## Density and band gap for crystals of space group Pbcm

For this exercise, 6 crystals of space group Pbcm were calculated with PBEsol in the unnamed code, and the table gives their density and band gap.

| crystal | density (g/cm³) | band gap (eV) |
|---|---|---|
| KCSN | 1.966 | 3.9 |
| NbTlO3 | 6.481 | 3.0 |
| TaTlO3 | 8.138 | 3.0 |
| TlBiO3 | 8.881 | 0.0 |
| TaNbN2 | 12.003 | 0.0 |
| VTlO3 | 6.177 | 2.8 |

If we order the crystals by band gap, the density mostly falls along the list. A case that runs against it is TaTlO3, whose band gap of 3.0 eV exceeds the 2.8 eV of VTlO3, while its density of 8.138 g/cm³ is higher than the value for VTlO3, 6.177 g/cm³.

As a rule, PBEsol underestimates band gaps compared with measurement.